# Calculated volume per atom and density of crystals of space group P4/mmm

We calculated the volume per atom and density of 14 crystals of space group P4/mmm with PET-OMAD-S, using UPET. The results are given in the table. The mean atomic mass is not a calculated result. It follows from the formula.

<table>
<tr><th>crystal</th><th>mean atomic mass (u)</th><th>volume per atom (Å³)</th><th>density (g/cm³)</th></tr>
<tr><td>CsNaICl</td><td>79.6</td><td>42.461</td><td>3.111</td></tr>
<tr><td>CsKBr2</td><td>83.0</td><td>41.757</td><td>3.299</td></tr>
<tr><td>K2HI</td><td>51.5</td><td>36.786</td><td>2.326</td></tr>
<tr><td>Cs2ScTlCl6</td><td>72.8</td><td>32.219</td><td>3.751</td></tr>
<tr><td>ZnCd3Pb2Se6</td><td>107.6</td><td>23.836</td><td>7.494</td></tr>
<tr><td>RbZn4As3</td><td>71.5</td><td>21.734</td><td>5.460</td></tr>
<tr><td>Li3Ag2</td><td>47.3</td><td>15.811</td><td>4.969</td></tr>
<tr><td>Ba2ZrPbO6</td><td>66.9</td><td>15.158</td><td>7.330</td></tr>
<tr><td>PdPt</td><td>150.8</td><td>14.711</td><td>17.017</td></tr>
<tr><td>PtIr</td><td>193.7</td><td>14.532</td><td>22.128</td></tr>
<tr><td>VZn2Au</td><td>94.7</td><td>14.266</td><td>11.019</td></tr>
<tr><td>BaHf2PbO6</td><td>79.8</td><td>14.099</td><td>9.393</td></tr>
<tr><td>TaSnPb2O6</td><td>81.0</td><td>13.577</td><td>9.908</td></tr>
<tr><td>Ni4CuAgSn2</td><td>80.5</td><td>13.435</td><td>9.944</td></tr>
</table>

Crystals with a larger volume per atom mostly have a lower density. For PdPt and BaHf2PbO6 the order is not as expected. PdPt has a larger volume per atom (14.711 Å³ against 14.099 Å³) and a higher density (17.017 g/cm³ against 9.393 g/cm³). PdPt is denser than BaHf2PbO6 despite its larger volume per atom, because its atoms are heavier on average, at 150.8 u against 79.8 u. PtIr and TaSnPb2O6 are also an exception. PtIr has the larger volume per atom (14.532 Å³ against 13.577 Å³), yet its density is higher (22.128 g/cm³ against 9.908 g/cm³). Density is the mean atomic mass divided by the volume per atom. For PtIr, the mean atomic mass of 193.7 u is above the 81.0 u of TaSnPb2O6. This more than offsets its larger volume per atom, so PtIr is the denser crystal. The volume per atom of PtIr (14.532 Å³) is close to that of VZn2Au (14.266 Å³). The density, however, is 22.128 g/cm³ for PtIr and 11.019 g/cm³ for VZn2Au. At 42.461 Å³, the volume per atom of CsNaICl is the largest in the set. The volume per atom of Ni4CuAgSn2 is the smallest, at 13.435 Å³. Crystals that contain caesium (3 of them) have a mean volume per atom of 38.812 Å³, compared with 17.995 Å³ for the others.